Band gaps of crystals of space group C2/m

BLYP calculations in Quantum ESPRESSO supplied the band gaps of the 12 crystals of space group C2/m in the following table. Structural relaxation preceded these calculations and was done with r2SCAN. Unlike the other quantities, the mean atomic mass requires no calculation beyond the formula.

| crystal | mean atomic mass (u) | band gap (eV) |
|---|---|---|
| TaNb4N5 | 62.26 | 0.00 |
| K2MoO4 | 34.02 | 4.34 |
| Hf5TiC2N4 | 85.03 | 0.00 |
| AlGa2Ag3O6 | 48.84 | 1.09 |
| Pd3Bi2Se2 | 127.88 | 0.00 |
| Zn2GeSn2O8 | 43.75 | 1.35 |
| Hf8C3N3 | 107.57 | 0.00 |
| K2WO4 | 46.58 | 4.73 |
| Cd2GeSn2O8 | 50.99 | 0.89 |
| ZrTiSn2S8 | 52.75 | 0.17 |
| Sc5InN6 | 35.30 | 0.54 |
| TaNb4As5 | 92.72 | 0.00 |

The 5 crystals that contain oxygen have a mean band gap of 2.48 eV, the remainder one of 0.10 eV. Sorting the table by mean atomic mass shows the band gap decreasing for the most part. The tendency fails for AlGa2Ag3O6 relative to Sc5InN6: the mean atomic mass is higher for AlGa2Ag3O6 (48.84 u, as against 35.30 u), whereas the band gap is larger (1.09 eV, as against 0.54 eV).